## A comparison of minimum direct gap, minimum optical phonon frequency and static permittivity across crystals that contain titanium

For 8 crystals that contain titanium, the minimum direct gap, minimum optical phonon frequency and static permittivity were calculated with r2SCAN using the unnamed code, and the results are gathered in the following table.

| crystal | structure | minimum direct gap (eV) | min. optical phonon at Γ (cm⁻¹) | static relative permittivity |
|---|---|---|---|---|
| MgZrTiO5 | Cmc2_1 | 3.8 | 96.29 | 21 |
| Ti2N2O | I4/mmm | 1.4 | 207.47 | 29 |
| Ti2N2O | Cmc2_1 | 2.5 | 116.24 | 11 |
| HfTiGe2O8 | Immm | 2.0 | 79.98 | 33 |
| ZrTiCo2As2 | P-4m2 | 1.5 | 141.53 | 28 |
| Zr2HfTiO8 | I-42m | 4.1 | 105.17 | 36 |
| TiPtSn | half-Heusler | 1.7 | 182.26 | 24 |
| TiZnF6 | R-3 | 4.6 | 102.27 | 9 |

Looking across the table, the minimum direct gap is mostly smaller where the minimum optical phonon frequency is higher, even if this does not hold for every pair of crystals. Zr2HfTiO8 runs against this tendency: its minimum optical phonon frequency of 105.17 cm⁻¹ is higher than that of HfTiGe2O8 (79.98 cm⁻¹), yet its minimum direct gap, 4.1 eV, is larger than the 2.0 eV found for HfTiGe2O8. The highest minimum optical phonon frequency in the table is found for Ti2N2O (I4/mmm), namely 207.47 cm⁻¹, and the lowest for HfTiGe2O8, namely 79.98 cm⁻¹.